## Computed maximum zone-centre phonon frequency without LO shift, minimum optical phonon frequency and Young's modulus for a set of crystals of space group C2

For 17 crystals of space group C2, the maximum zone-centre phonon frequency without LO shift, minimum optical phonon frequency and Young's modulus were calculated with MACE-MPA-0+D3(BJ) using MACE 0.3.16, and the results are given below.

| crystal | max. phonon at Γ, no LO shift (cm⁻¹) | min. optical phonon at Γ (cm⁻¹) | Young's modulus (GPa) |
|---|---|---|---|
| HfTiI8 | 248 | 25.69 | 16.19 |
| TiSi2SnO8 | 1026 | 52.04 | 20.83 |
| P4S3O3 | 664 | 25.98 | 24.76 |
| Ti2GeO6 | 872 | 91.78 | 35.29 |
| Rb2Ag2SiGeO6 | 945 | 21.07 | 46.02 |
| AlGaP2S8 | 529 | 51.23 | 46.62 |
| K2BiSbO4 | 566 | 74.32 | 48.58 |
| Cs2Ag2SiGeO6 | 958 | 38.07 | 51.35 |
| In2Cu2TeS3 | 300 | 60.79 | 53.88 |
| ZrHf2Ti2S10 | 340 | 46.41 | 65.35 |
| YScHf2O7 | 816 | 51.33 | 72.99 |
| LaLuNb2O8 | 789 | 103.24 | 150.71 |
| Zr3Hf3Ge2O16 | 752 | 83.26 | 164.15 |
| LuYSi2O7 | 1051 | 100.25 | 166.18 |
| Si2CO6 | 1150 | 135.94 | 167.36 |
| LaYTa2O8 | 783 | 104.13 | 173.82 |
| LaLuTa2O8 | 794 | 94.24 | 174.98 |

The minimum optical phonon frequency ranges from 21.07 cm⁻¹ for Rb2Ag2SiGeO6 to 135.94 cm⁻¹ for Si2CO6. In general, a higher Young's modulus goes with a higher minimum optical phonon frequency in this table, although the relation does not hold for every pair. Against this tendency, the minimum optical phonon frequency of ZrHf2Ti2S10 (46.41 cm⁻¹) is lower than that of Ti2GeO6 (91.78 cm⁻¹), even though the Young's modulus of ZrHf2Ti2S10 (65.35 GPa) is higher than that of Ti2GeO6 (35.29 GPa). Although the Young's modulus is almost equal for Zr3Hf3Ge2O16 and Si2CO6, at 164.15 GPa and 167.36 GPa, the minimum optical phonon frequency differs markedly: 83.26 cm⁻¹ for Zr3Hf3Ge2O16 against 135.94 cm⁻¹ for Si2CO6. Of the crystals listed, 3 contain lanthanum. Their mean minimum optical phonon frequency is 100.54 cm⁻¹, against 61.30 cm⁻¹ for the remaining entries.